## Results for crystals of four elements: elastic constants C44

This table holds calculated elastic constants C44 for 13 crystals of four elements. The calculations used PET-OMAD-S and were run in UPET. The mean atomic mass in the table is not a result of the calculations. It follows from the formula of each crystal.

\begin{tabular}{lrr}
\hline
crystal & mean atomic mass (u) & C44 (GPa) \\
\hline
YSc3InN5 (R3m) & 41 & 109.99 \\
Ta2V3MoC6 (P3m1) & 57 & 200.48 \\
Zn4TeSeS2 (R3m) & 67 & 24.88 \\
GaInAsN (P3m1) & 68 & 20.77 \\
Hf2TiMoN4 (R3m) & 70 & 166.78 \\
Ta3Nb2VN6 (P31m) & 72 & 186.83 \\
In2B2Sb3P (P3m1) & 81 & 26.61 \\
K2Ba3SrCa2 (R3m) & 82 & 2.15 \\
Y6GaPbC2 (P4/mmm) & 83 & 59.73 \\
Ga4InSb3As2 (R3m) & 91 & 23.42 \\
Li2Cd4AuPt (R3m) & 107 & 19.40 \\
Mg2BeHg2Te5 (R3m) & 110 & 10.93 \\
HgSnTeSe (P4/mmm) & 131 & 14.69 \\
\hline
\end{tabular}

The mean atomic mass and the elastic constant C44 tend to move in opposite directions in this set. An exception to this is Y6GaPbC2. Its mean atomic mass (83 u) is higher than that of GaInAsN (68 u), yet its elastic constant C44 (59.73 GPa) is higher than the 20.77 GPa of GaInAsN.